For 10 cobalt vacancies, we calculated the maximum atomic spin moment, defect formation energy and outward shift of the neighbours with PBEsol in the unnamed plane-wave code, and the results are listed in the table.

```
crystal	crystal structure	defect	max. spin moment of an atom (μB)	defect formation energy (eV)	mean outward shift of neighbours (Å)
FeCoNi	I4mm	Co vacancy, cell of 26 atoms	2.559	1.766	-0.009
Fe4Co3Pd	Im-3m	Co vacancy, cell of 31 atoms	2.850	1.704	-0.115
Fe2CoNiB2	Fmm2	Co vacancy, cell of 35 atoms	1.754	1.689	-0.041
CrCo3Si4	R3	Co vacancy, cell of 31 atoms	0.702	1.541	-0.037
Co3RuSi4	R3	Co vacancy, cell of 31 atoms	0.242	1.317	-0.032
CoS2	Pa-3	Co vacancy, cell of 23 atoms	0.503	1.307	0.034
Al2CoO4	spinel	Co vacancy, cell of 55 atoms	2.452	1.293	0.080
CoRuSi2	P2_1	Co vacancy, cell of 31 atoms	0.587	1.232	-0.037
Li4Co3OF8	Cm	Co vacancy (site 1 of 3), cell of 47 atoms	2.562	-0.720	0.144
CoF2	P4_2/mnm	Co vacancy, −1.6% biaxial strain in the (001) plane, cell of 23 atoms	2.789	-4.375	0.216
```

- In most cases, going to a crystal with a larger outward shift of the neighbours brings a lower defect formation energy.
- A counterexample is the Co vacancy in FeCoNi, which has a larger outward shift of the neighbours than the Co vacancy in CrCo3Si4 (-0.009 Å against -0.037 Å) and still a defect formation energy that is higher (1.766 eV against 1.541 eV).
- The outward shift of the neighbours runs from -0.115 Å for the Co vacancy in Fe4Co3Pd up to 0.216 Å for the Co vacancy in CoF2.

The defects are neutral, and their energies are for atoms exchanged with the pure elements.